# Calculated values of work function and surface energy for films that contain carbon

We calculated the work function and surface energy of 21 films that contain carbon with r2SCAN as implemented in the unnamed code, and the values are collected in the table.

| crystal | crystal structure | film | work function (eV) | surface energy (J/m²) |
|---|---|---|---|---|
| Ge2Sn3C(11-20) | P3m1 | 6.2 Å | 4.57 | 0.5 |
| Si3Ge4C(11-20) | R3m | 5.6 Å | 4.89 | 0.8 |
| Si3C(11-20) | R3m | 5.1 Å | 5.19 | 1.2 |
| Si4C(010) | C2/m | 7.0 Å | 4.69 | 1.2 |
| PaC2(001) | I4/mmm | 15.2 Å | 4.39 | 1.7 |
| Si2GeSnC2(100) | Imm2 | 4.7 Å | 4.68 | 1.7 |
| Ti2SiC(010) | Pmc2_1 | 14.1 Å | 4.31 | 2.3 |
| TaNbC2(11-20) | P-6m2 | 9.3 Å | 4.06 | 2.4 |
| Zr3C2(0001) | R-3c | 5.4 Å | 4.21 | 2.5 |
| NbC(10-10) | NiAs type | 8.1 Å | 3.56 | 2.6 |
| V3Al2WC2(11-20) | P3m1 | 7.3 Å | 3.94 | 2.9 |
| TiNb3C2N2(11-20) | P-6m2 | 6.1 Å | 4.02 | 2.9 |
| Hf3CN2(001) | Immm | 4.8 Å | 2.82 | 2.9 |
| Nb4CN(010) | P2_1/m | 9.3 Å | 3.43 | 3.0 |
| Nb3VC2(11-20) | P3m1 | 4.6 Å | 3.35 | 3.1 |
| Mo2C(10-10) | P-31m | 4.5 Å | 4.24 | 3.2 |
| TaVC2(10-10) | R-3m | 5.3 Å | 4.30 | 3.4 |
| TaNbC(11-20) | P3m1 | 9.3 Å | 3.46 | 3.5 |
| TiV2C2(11-20) | R-3m | 8.8 Å | 3.49 | 3.5 |
| NbWCN(11-20) | P3m1 | 4.4 Å | 4.16 | 3.5 |
| ZrTa3C4(010) | P2_1/m | 4.8 Å | 3.92 | 3.7 |

The work function was largest for Si3C(11-20) (5.19 eV) and smallest for Hf3CN2(001) (2.82 eV). When the crystals were compared pairwise, the one with the higher surface energy usually had the smaller work function. Compared with NbC(10-10), TaVC2(10-10) had a higher surface energy (3.4 J/m² against 2.6 J/m²) but a larger work function (4.30 eV against 3.56 eV), contrary to the trend. Another exception concerned NbWCN(11-20) and Hf3CN2(001). The surface energy of NbWCN(11-20), 3.5 J/m², was higher than the 2.9 J/m² of Hf3CN2(001), whereas its work function, 4.16 eV, was larger than the 2.82 eV found for Hf3CN2(001). Grouping the crystals showed that the 5 that contain silicon had an average work function of 4.75 eV, while the remaining ones had an average of 3.87 eV.